# Maximum atomic spin moments of crystals that contain chromium

The maximum atomic spin moments shown here for 11 crystals that contain chromium were obtained by calculation, with r2SCAN as the method and VASP 6.6.1 as the program. Before these calculations, the structures had been relaxed with a different method, PBE+U. The mean atomic mass is not a calculated result. It follows directly from the formula.

| crystal | mean atomic mass (u) | max. spin moment of an atom (μB) |
|---|---|---|
| Na2MnCrO4 (C2/c) | 27.1 | 3.75 |
| Sr6Cr5PtO18 (P3m1) | 42.3 | 2.65 |
| NaLiCrF5 (P-1) | 22.1 | 2.87 |
| VCr3Ni2O8 (Cm) | 32.3 | 2.84 |
| Ba5Cr3Co2O14 (P1) | 49.4 | 2.66 |
| Ba3LaCr2O8 (Amm2) | 55.9 | 2.80 |
| Ba3Cr2O6 (I4/mmm) | 55.6 | 2.83 |
| Ti7Cr2Tl2O19 (C2/m) | 38.4 | 2.73 |
| KCrCoF6 (C2/c) | 29.3 | 2.87 |
| NaCr2F7 (C2/c) | 26.0 | 2.84 |
| RbTi3CrO8 (Cm) | 31.5 | 2.85 |

There is an inverse tendency here: a larger maximum atomic spin moment usually comes with a lower mean atomic mass. Ba3LaCr2O8 does not fit this tendency: its maximum atomic spin moment is larger than that of Sr6Cr5PtO18 (2.80 μB against 2.65 μB), yet its mean atomic mass is higher (55.9 u against 42.3 u). We see the same kind of departure with Ba3Cr2O6 and Ti7Cr2Tl2O19. Here the maximum atomic spin moment is larger for Ba3Cr2O6 (2.83 μB) than for Ti7Cr2Tl2O19 (2.73 μB), and still the mean atomic mass of Ba3Cr2O6 is higher, at 55.6 u as opposed to 38.4 u for Ti7Cr2Tl2O19. Of all the crystals listed, Na2MnCrO4 has the largest maximum atomic spin moment (3.75 μB) and Sr6Cr5PtO18 the smallest (2.65 μB). Averaged over the 3 crystals that contain sodium, the maximum atomic spin moment comes to 3.15 μB. For the remaining crystals the mean is 2.78 μB.